**A table of work function, maximum atomic spin moment, surface energy and mean nearest-neighbour distance for films with (10-10) faces**

We look at 16 films with (10-10) faces in this table. The columns hold the work function, maximum atomic spin moment, surface energy and mean nearest-neighbour distance. Every value was calculated with VASP using PBE.

| crystal | crystal structure | film | work function (eV) | max. spin moment of an atom (μB) | surface energy (J/m²) | mean nearest-neighbour distance (Å) |
|---|---|---|---|---|---|---|
| MnCdTe2(10-10) | P-3m1 | 11.0 Å | 4.83 | 4.21 | 0.3 | 2.9056 |
| MnBi(10-10) | NiAs type | 11.2 Å | 4.27 | 3.66 | 0.7 | 2.8240 |
| MnTe(10-10) | NiAs type | 14.6 Å | 4.66 | 3.88 | 0.4 | 2.8156 |
| MnSb(10-10) | NiAs type | 7.1 Å | 4.66 | 3.42 | 0.8 | 2.7001 |
| MnNiTe2(10-10) | P-3m1 | 7.0 Å | 4.61 | 3.70 | 0.3 | 2.6282 |
| CrSe(10-10) | NiAs type | 6.5 Å | 4.55 | 3.68 | 0.4 | 2.6182 |
| FeTe(10-10) | NiAs type | 7.1 Å | 4.50 | 2.21 | 0.6 | 2.5430 |
| Al2Co(10-10) | P-3m1 | 9.5 Å | 4.19 | 1.48 | 1.1 | 2.5248 |
| CoRh(10-10) | NiAs type | 9.2 Å | 4.79 | 1.91 | 1.9 | 2.5207 |
| FePd(10-10) | R-3m | 3.9 Å | 4.54 | 3.20 | 1.6 | 2.4952 |
| NiPd(10-10) | P-3m1 | 4.7 Å | 5.09 | 0.84 | 1.4 | 2.4811 |
| CoPd(10-10) | R-3m | 4.6 Å | 4.73 | 2.02 | 1.6 | 2.4546 |
| FeNi(10-10) | R-3m | 5.8 Å | 4.55 | 2.90 | 2.2 | 2.4494 |
| FeGe(10-10) | P6/mmm | 14.3 Å | 4.38 | 2.13 | 1.4 | 2.4424 |
| Co(10-10) | hcp | 6.5 Å | 4.70 | 1.80 | 2.3 | 2.4314 |
| VP(10-10) | NiAs type | 8.1 Å | 4.76 | 0.70 | 1.6 | 2.3470 |

A rough rule holds in this set. A larger maximum atomic spin moment tends to come with a larger mean nearest-neighbour distance. Treat it as a tendency only. Not every pair follows the trend. For FeNi(10-10) the maximum atomic spin moment is 2.90 μB and the mean nearest-neighbour distance is 2.4494 Å. For Al2Co(10-10) they are 1.48 μB and 2.5248 Å. So FeNi(10-10) has the larger maximum atomic spin moment, but its mean nearest-neighbour distance is smaller. A further case is FeGe(10-10) versus NiPd(10-10). FeGe(10-10) has the larger maximum atomic spin moment, 2.13 μB compared with 0.84 μB. Even so, its mean nearest-neighbour distance is smaller. It comes to 2.4424 Å, while NiPd(10-10) has 2.4811 Å.